### Band gaps across crystals that contain scandium

This table holds band gaps for 9 crystals that contain scandium. The values come from HSE06 calculations in VASP 6.6.1. The structures were relaxed beforehand with PBE. Mean atomic masses are taken from the formula and were not calculated.

| crystal | structure | band gap (eV) | mean atomic mass (u) |
|---|---|---|---|
| Sc5AlN6 | C2/m | 1.2 | 27.98 |
| YScAlN3 | Pmmm | 1.6 | 33.81 |
| ScAl2N3 | P-3m1 | 3.2 | 23.49 |
| Rb2KScH6 | Fm-3m | 4.4 | 26.10 |
| ScGaN2 | Pna2_1 | 4.4 | 35.67 |
| LaScO3 | P3m1 | 5.1 | 46.37 |
| LaScO3 | Pnma | 5.8 | 46.37 |
| Y3ScO6 | R3 | 6.2 | 40.77 |
| LuY2ScO6 | R3 | 6.2 | 49.37 |

The mean atomic mass tends to be higher where the band gap is larger. ScAl2N3 runs against this: its band gap is larger than that of Sc5AlN6 (3.2 eV against 1.2 eV), but its mean atomic mass is lower (23.49 u against 27.98 u). Mean band gap: 2.0 eV for the 3 crystals that contain aluminium, 5.3 eV for the rest.

That a crystal appears here does not mean it can be made. Some exist only on paper, and these calculations do not decide the question.